## Mean nearest-neighbour distance and surface energy of films with (001) faces

The mean nearest-neighbour distance and surface energy of 14 films with (001) faces are given below. Each value is a calculated result. The calculations used SevenNet-l3i5+D3(BJ) in SevenNet.

| crystal | crystal structure | film | mean nearest-neighbour distance (Å) | surface energy (J/m²) |
|---|---|---|---|---|
| LiAlO2(001) | P4_12_12 | 7.9 Å | 1.77 | 1.96 |
| HfO2(001) | Pbca | 15.1 Å | 2.06 | 1.95 |
| SiGeO4(001) | P2_1/c | 9.4 Å | 1.73 | 1.95 |
| Al2O3(001) | C2/m | 21.7 Å | 1.78 | 1.79 |
| GeSnO4(001) | P2_1/c | 10.3 Å | 1.88 | 1.54 |
| ZrO2(001) | P2_1/c | 7.8 Å | 2.02 | 1.53 |
| ScTaO4(001) | P2/c | 5.2 Å | 1.91 | 1.44 |
| MgO(001) | rock salt | 10.4 Å | 2.10 | 1.36 |
| NbInO4(001) | P2/c | 5.2 Å | 1.93 | 1.27 |
| HfGeO4(001) | I4_1/a | 7.9 Å | 1.84 | 1.25 |
| LiErO2(001) | I4_1/amd | 5.2 Å | 2.17 | 1.00 |
| Ba2HfO4(001) | I4/mmm | 20.4 Å | 2.27 | 0.70 |
| AgAsO2(001) | C2 | 12.6 Å | 1.92 | 0.50 |
| KF(001) | rock salt | 10.8 Å | 2.65 | 0.34 |

The surface energy mostly falls as the mean nearest-neighbour distance grows. A few crystals may break this pattern. An exception: HfO2(001) has a mean nearest-neighbour distance of 2.06 Å, above the 1.84 Å of HfGeO4(001). Its surface energy, 1.95 J/m², is higher than the 1.25 J/m² of HfGeO4(001). The largest mean nearest-neighbour distance belongs to KF(001), with 2.65 Å. The smallest belongs to SiGeO4(001), with 1.73 Å.